Table of band gaps for crystals of space group Pmmn that contain germanium

Calculations with r2SCAN in GPAW 26.7.0 gave the band gaps of the 7 crystals of space group Pmmn that contain germanium listed here. Mean atomic masses were taken from the composition given by each formula and were not part of the calculated results.

```
crystal    band gap (eV)  mean atomic mass (u)
TiVSiGe              0.0                    50
Cu3Ge                0.0                    66
TiTaSiGe             0.0                    82
K3AuGe4              1.0                    76
Rb3AuGe4             1.1                    93
SiGe2SnO8            2.5                    35
Hf2GeSnO8            2.8                    56
```

No clear relation between the mean atomic mass and the band gap appeared in this table.